### Table of volume per atom and band gap for crystals that contain yttrium

This table gives the volume per atom and band gap of 8 crystals that contain yttrium. The values come from r2SCAN calculations run in VASP.

```
crystal            volume per atom (Å³)  band gap (eV)
LaYAl2O6 (R3)                    11.758            4.6
YNbN2 (P3m1)                     12.321            0.0
Y3Sc3AlN7 (Cm)                   12.507            0.7
Th3YN4 (Pm-3m)                   16.718            0.0
YAl2Ni (P4/mmm)                  17.678            0.0
YTlS2 (P6_3/mmc)                 26.177            1.8
Cs2YAgCl6 (Fm-3m)                30.705            4.4
Y2Mg3Bi4 (P-43m)                 37.164            1.2
```

In this table, the volume per atom does not follow the band gap in any clear way. The 3 crystals that contain nitrogen have a mean band gap of 0.2 eV. The other crystals have a mean of 2.4 eV.